Calculated values of mean nearest-neighbour distance and surface energy are given for 12 films with (010) faces. The calculations used MACE-MPA-0+D3(BJ) in MACE.

| crystal | crystal structure | film | mean nearest-neighbour distance (Å) | surface energy (J/m²) |
|---|---|---|---|---|
| Cd4Te2SeS(010) | Cm | 8.8 Å | 2.6227 | 0.339 |
| ZnCdTe2(010) | Cm | 8.8 Å | 2.6714 | 0.346 |
| NaNO2(010) | Imm2 | 13.7 Å | 1.5518 | 0.558 |
| MgSiSb2(010) | Pna2_1 | 4.5 Å | 2.6175 | 0.602 |
| BaS2(010) | C2/c | 9.6 Å | 2.4360 | 0.776 |
| BiSbO4(010) | Cmmm | 3.7 Å | 2.0943 | 0.903 |
| Ga3AsP2(010) | Imm2 | 5.8 Å | 2.3471 | 1.038 |
| Li2PdO2(010) | Immm | 3.8 Å | 1.9320 | 1.107 |
| Mg2Be4P3N(010) | Cm | 7.0 Å | 1.9854 | 1.111 |
| Mg3CdO4(010) | Cm | 5.1 Å | 1.9656 | 1.432 |
| Sc2TiSiO7(010) | Cm | 4.3 Å | 1.7837 | 1.683 |
| Al2SiGeO7(010) | Cm | 11.8 Å | 1.7225 | 1.921 |

ZnCdTe2(010) has the largest mean nearest-neighbour distance (2.6714 Å), while NaNO2(010) has the smallest mean nearest-neighbour distance (1.5518 Å). As a tendency, a higher surface energy goes with a smaller mean nearest-neighbour distance. Compare Mg2Be4P3N(010) with NaNO2(010): the surface energy is 1.111 J/m² against 0.558 J/m², so higher for Mg2Be4P3N(010), while the mean nearest-neighbour distance of Mg2Be4P3N(010) is larger, 1.9854 Å against 1.5518 Å.